The following table gives effective electron mass and minimum direct gap for 8 crystals that contain aluminium, as calculated by GPAW at the GLLB-SC level. All structures had been relaxed beforehand using PBEsol. The mean atomic mass listed for each crystal follows directly from its formula.

```
crystal      structure  electron mass (mₑ)  mean atomic mass (u)  minimum direct gap (eV)
Al3BN4            C2/m                 1.0                 18.47                     4.95
AlPO4              I-4                 0.6                 20.33                    10.27
Al2InBN4         P-42m                 0.3                 29.45                     3.40
ScAlGa2O6           R3                 0.4                 30.74                     6.89
Al3InN4             Pm                 0.3                 31.47                     3.62
Al2GaP3           P3m1                 0.3                 36.10                     3.28
Al2GaInN4        P-42m                 0.2                 36.82                     3.32
YAl2Ga4InN8         Pm                 0.2                 40.54                     2.70
```

- The data show a general tendency for effective electron mass to increase as minimum direct gap increases.
- One exception: minimum direct gap is 10.27 eV for AlPO4 and 4.95 eV for Al3BN4, while effective electron mass is 0.6 mₑ for AlPO4 and 1.0 mₑ for Al3BN4, so the effective electron mass of AlPO4 is smaller despite its larger minimum direct gap.
- Among the crystals listed, minimum direct gap is largest for AlPO4 and smallest for YAl2Ga4InN8, with 10.27 eV and 2.70 eV respectively.

Some of these crystals exist only on paper. Calculations of this kind cannot show which of them can be made.